Calculated band gaps of crystals that contain silicon

Using VASP with r2SCAN, we calculated the band gaps of 8 crystals that contain silicon. The table summarizes the values. The crystal structures had been relaxed with LDA before these calculations were run. No calculation was needed for the mean atomic mass, since it follows from the formula.

| crystal | band gap (eV) | mean atomic mass (u) |
|---|---|---|
| SiC (wurtzite) | 2.64 | 20 |
| Co3NiSi8 (I4/mmm) | 0.00 | 38 |
| CoNi3Si8 (P4/mmm) | 0.00 | 38 |
| ZrSiO4 (I4_1/amd) | 5.44 | 31 |
| SiGeO4 (P-42_1m) | 4.07 | 27 |
| ZrTiSi4 (Amm2) | 0.00 | 42 |
| YNbSiGeS8 (I-4m2) | 0.92 | 45 |
| Na4HgRh2Si (R3m) | 0.00 | 66 |

In most cases, a larger band gap goes together with a lower mean atomic mass. One exception: YNbSiGeS8 has a larger band gap than Co3NiSi8 (0.92 eV against 0.00 eV), while the mean atomic mass of YNbSiGeS8 is higher (45 u against 38 u). A further exception appears for ZrSiO4 and SiC. Although the band gap of ZrSiO4 (5.44 eV) is larger than that of SiC (2.64 eV), the mean atomic mass of ZrSiO4, 31 u, is higher than the 20 u found for SiC.